Below you will find 9 crystals that contain hafnium. Their Young's modulus and elastic constant C12 were computed with PET-OMat-S in UPET.

| crystal | structure | Young's modulus (GPa) | C12 (GPa) |
|---|---|---|---|
| CaHfAg2Sn4 | P4/mmm | 53.57 | 55.6 |
| HfAlCu2 | P4mm | 123.27 | 115.7 |
| HfTiGe2 | P4/mmm | 95.85 | 132.9 |
| HfFePd6 | P4/mmm | 194.69 | 136.1 |
| HfN | NiAs type | 360.94 | 143.6 |
| HfVRu2O8 | P-4m2 | 115.76 | 146.7 |
| HfTaVN3 | P3m1 | 286.86 | 162.9 |
| HfO2 | P4_2/nmc | 150.26 | 224.5 |
| Hf2Nb2AlN5 | I4/mmm | 378.46 | 232.9 |

The Young's modulus ranges from 53.57 GPa for CaHfAg2Sn4 up to 378.46 GPa for Hf2Nb2AlN5. On the whole, a higher Young's modulus goes with a higher elastic constant C12 in this table. Expect some exceptions. An example that breaks the pattern: HfN (Young's modulus 360.94 GPa, elastic constant C12 143.6 GPa) and HfO2 (Young's modulus 150.26 GPa, elastic constant C12 224.5 GPa). Although the Young's modulus of HfN is higher, its elastic constant C12 is lower. HfFePd6 is also an exception when compared with HfVRu2O8. Its Young's modulus is higher, 194.69 GPa compared with 115.76 GPa, while its elastic constant C12 is lower, 136.1 GPa compared with 146.7 GPa. Averaged over the 3 crystals that contain nitrogen, the Young's modulus is 342.09 GPa, compared with 122.23 GPa for the rest.